The table lists the minimum direct gaps of 6 crystals that contain fluorine, calculated with PBEsol+U in VASP 6.6.1. The crystal structures had been relaxed beforehand with r2SCAN. The column of mean atomic mass is fixed by the composition and does not depend on the calculations.

\begin{tabular}{lrrr}
\hline
crystal & structure & minimum direct gap (eV) & mean atomic mass (u) \\
\hline
MnPbSbF & P4/nmm & 0.431 & 100.72 \\
BaMnSbF & P4/nmm & 1.015 & 83.26 \\
CuSbF4 & R-3m & 2.829 & 43.55 \\
CaMnSbF & P4/nmm & 0.950 & 58.94 \\
CuBiF4 & R-3m & 2.737 & 58.09 \\
SrMnSbF & P4/nmm & 1.021 & 70.83 \\
\hline
\end{tabular}

The minimum direct gap ranges from 0.431 eV for MnPbSbF to 2.829 eV for CuSbF4. Crystals with a larger minimum direct gap tend to have a lower mean atomic mass. Compared with CaMnSbF, BaMnSbF has a larger minimum direct gap (1.015 eV against 0.950 eV) but a higher mean atomic mass (83.26 u against 58.94 u), contrary to the trend.